We calculated the mean nearest-neighbour distance and net spin moment per atom of 14 crystals of space group F-43m with PBE in VASP. The table reports the results.

```
crystal     mean nearest-neighbour distance (Å)  net moment per atom (μB)
MnCoNiSn                                  2.616                     1.265
Mn4AlCuSe8                                2.459                     1.127
ZnFe5O8                                   1.964                     1.000
Cr4AlAuS8                                 2.347                     0.857
SrEuZrHfO6                                2.243                     0.700
CsLaTaFeO6                                2.190                     0.500
V4AlSe8                                   2.430                     0.385
Li4MnF7                                   1.857                     0.333
SrNbCrSnO6                                2.147                     0.300
TiNbCo4                                   2.488                     0.203
SrCaTiFeO6                                2.054                     0.200
Co2CuP2I2                                 2.352                     0.142
TiTaNi4                                   2.517                     0.103
CdCo4CuO8                                 1.947                     0.066
```

In these data, the mean nearest-neighbour distance and the net spin moment per atom appear unrelated. The net spin moment per atom ranges from 0.066 μB for CdCo4CuO8 to 1.265 μB for MnCoNiSn.